Calculated maximum shift of a host atom and outward shift of the neighbours of point defects in crystals that contain aluminium

Shown below are 18 point defects in crystals that contain aluminium with their maximum shift of a host atom and outward shift of the neighbours. All values were calculated with PBEsol using the unnamed code.

```
crystal,crystal structure,defect,max. shift of a host atom (Å),mean outward shift of neighbours (Å)
Al6GaBP8,F-43m,"Al-on-P antisite (next to 1 B), cell of 32 atoms",0.3,0.248
Al6Sb3As2P,P3m1,"Sb-on-Al antisite (site 4 of 6), cell of 48 atoms",0.3,0.219
AlGa2N3,Imm2,"Ga vacancy, cell of 29 atoms",0.2,0.185
AlGa2In2As5,R3m,"As-on-Ga antisite (site 2 of 2), cell of 40 atoms",0.1,0.086
Sc7AlN8,C2/m,"N vacancy (site 3 of 4), cell of 31 atoms",0.1,0.072
Al3Cu,C2/m,"Al-on-Cu antisite, cell of 48 atoms",0.1,0.049
Al2SbP,R3m,"P-on-Al antisite (next to 3 P and 1 Sb), cell of 28 atoms",0.1,0.046
Y3Al2GaIn2N8,Cm,"Y-on-In antisite (site 2 of 2), cell of 32 atoms",0.2,0.032
Al5In3N8,Pm,"N vacancy (site 6 of 8), cell of 31 atoms",0.4,0.029
ThLuAl6,P-6m2,"Lu-on-Al antisite (12-fold site), cell of 24 atoms",0.2,0.028
TiNbAl2Ru4,R-3m,"Nb-on-Ti antisite, cell of 32 atoms",0.0,0.008
GaAlP2,I-42d,"Ga-on-Al antisite, cell of 32 atoms",0.0,-0.004
YScAlGaN4,Pm,"N vacancy (next to 2 Ga, 1 Sc and 1 Y), cell of 31 atoms",0.1,-0.006
TiNbAl6,C2/m,"Al vacancy (next to 8 Al, 3 Nb and 1 Ti), cell of 23 atoms",0.2,-0.046
AlCoAg,I4mm,"Co vacancy, cell of 26 atoms",0.1,-0.101
Al2AsP,P3m1,"As vacancy (site 2 of 3), cell of 47 atoms",0.5,-0.249
Mg3Al2N4,C2/c,"Mg vacancy (6-fold site), cell of 35 atoms",2.2,-0.339
Al5SbAs3P,R3m,"As vacancy (site 1 of 3), cell of 69 atoms",0.8,-0.375
```

The outward shift of the neighbours ranges from -0.375 Å for the As vacancy in Al5SbAs3P to 0.248 Å for the Al-on-P antisite in Al6GaBP8. There is no obvious connection here between the outward shift of the neighbours and the maximum shift of a host atom.